Change in volume per atom and maximum gap near the Fermi level of tin-doped crystals

This table records the change in volume per atom and maximum gap near the Fermi level obtained for 12 tin-doped crystals. All values were calculated with r2SCAN in the unnamed plane-wave code.

```
crystal,crystal structure,defect,change in volume (%),max. gap near the Fermi level (eV)
Ga3InAs4,P-43m,"Sn-doped, cell of 32 atoms",2.5,0.332
AlCuSe2,I-42d,"Sn-doped, cell of 32 atoms",1.7,0.482
GaCd2AgTe4,I-42m,"Sn-doped, cell of 32 atoms",2.1,0.513
Y3InN4,I4/mmm,"Sn-doped, cell of 32 atoms",0.5,0.621
InP,zinc blende,"Sn-doped, cell of 32 atoms",2.1,0.655
MgSe,zinc blende,"Sn-doped, cell of 54 atoms",1.5,1.577
AlGaIn2O6,P-6m2,"Sn-doped, cell of 30 atoms",1.2,2.252
Zn2PN3,Cmc2_1,"Sn-doped, cell of 36 atoms",4.1,2.584
MgTa2O6,P4_2/mnm,"Sn-doped, cell of 36 atoms",0.8,3.613
LaGaO3,R-3c,"Sn-doped, cell of 40 atoms",3.4,3.820
Li2TaNbO6,R3,"Sn-doped, cell of 40 atoms",0.6,3.856
Sc2Ge2O7,C2/m,"Sn-doped, cell of 33 atoms",1.9,4.686
```

Comparing change in volume per atom with maximum gap near the Fermi level for these crystals gave no clear tendency in either direction. Sn-doped Zn2PN3 had the largest change in volume per atom in the table (4.1 %), and Sn-doped Y3InN4 had the smallest change in volume per atom (0.5 %).